**Calculated values: formation energy, volume per atom and maximum atomic spin moment of crystals that contain silver**

The table lists the calculated formation energy, volume per atom and maximum atomic spin moment of 12 crystals that contain silver, obtained with PBE+U in VASP. Mean atomic masses are taken from the formulas, not from the calculations.

| crystal | mean atomic mass (u) | formation energy (eV/atom) | volume per atom (Å³) | max. spin moment of an atom (μB) |
|---|---|---|---|---|
| BaVAgF7 (C2) | 42.91 | −3.033 | 15.74 | 1.06 |
| Rb2MnAgF6 (Fm-3m) | 44.77 | −2.625 | 16.74 | 4.23 |
| CrAgSi2O6 (C2/c) | 31.20 | −2.540 | 11.36 | 2.93 |
| YVAgO4 (P4/nmm) | 44.53 | −2.515 | 14.36 | 0.33 |
| YV2AgO6 (Pmn2_1) | 39.47 | −2.480 | 11.35 | 1.02 |
| Cr3AgO2F6 (P2_1/c) | 34.15 | −2.469 | 12.30 | 2.94 |
| ScMnAgO4 (Pmc2_1) | 38.82 | −2.203 | 11.41 | 3.32 |
| V2MnAg6F18 (P-1) | 42.44 | −2.178 | 15.85 | 3.06 |
| VAgO2 (P4_12_12) | 47.70 | −1.533 | 15.44 | 1.89 |
| Eu2TaAg3N4 (C2/c) | 86.45 | −0.511 | 18.18 | 6.71 |
| Eu2AgSi3 (Fddd) | 82.67 | −0.490 | 23.30 | 6.74 |
| Eu3Ag8Pd12P6 (Fm-3m) | 95.92 | −0.350 | 17.73 | 6.74 |

The crystals with a larger maximum atomic spin moment mostly also have a larger volume per atom. Compared with BaVAgF7, ScMnAgO4 has the larger maximum atomic spin moment (3.32 μB against 1.06 μB), yet its volume per atom is smaller, at 11.41 Å³ against 15.74 Å³.